**Density and band gap in crystals that contain tellurium**

The density and band gap of 17 crystals that contain tellurium were calculated with r2SCAN in VASP and are tabulated below. Unlike the other quantities, the mean atomic mass is taken from the formula rather than calculated.

| crystal | mean atomic mass (u) | density (g/cm³) | band gap (eV) |
|---|---|---|---|
| Mg5TeSe2S2 (Cm) | 47.12 | 3.826 | 2.34 |
| Al2Te3 (I4_1md) | 87.35 | 4.043 | 2.09 |
| Ca2TeSe (R-3m) | 71.68 | 4.061 | 1.96 |
| MgZn2CdTe4 (Pmm2) | 97.23 | 5.137 | 1.72 |
| AlCd2AgTe4 (I-42m) | 108.76 | 5.485 | 1.38 |
| ZnCd3Te4 (Pm) | 114.13 | 5.657 | 1.22 |
| AlIn3Ag4Te8 (C2) | 113.98 | 5.701 | 0.77 |
| Cd4HgTe5 (Imm2) | 128.82 | 6.057 | 0.76 |
| SnPb3Te2Se2 (C2/m) | 144.18 | 7.611 | 0.56 |
| Ag2HgSnTe4 (Amm2) | 130.68 | 6.362 | 0.00 |
| Cd3Te2Se (P-6m2) | 111.90 | 6.918 | 0.00 |
| Ge2BiSb3Te8 (C222) | 124.31 | 6.382 | 0.00 |
| HfTiTe4 (Cmmm) | 122.79 | 6.668 | 0.00 |
| ZnHg5Te3Se3 (Cm) | 140.67 | 7.447 | 0.00 |
| NaTlTe2 (I-4m2) | 120.64 | 6.233 | 0.00 |
| Ge3PbTe4 (Pm-3m) | 116.94 | 6.701 | 0.00 |
| Pd2Bi2TeSe (P2_1) | 139.56 | 9.581 | 0.00 |

Band gap and density tend to move in opposite directions, a larger band gap mostly going with a lower density. The tendency does not hold for SnPb3Te2Se2 and Ag2HgSnTe4: the band gap of SnPb3Te2Se2 is larger (0.56 eV against 0.00 eV), while its density is higher (7.611 g/cm³ against 6.362 g/cm³). For the 3 crystals that contain aluminium, the mean density is 5.076 g/cm³, against 6.332 g/cm³ for the others.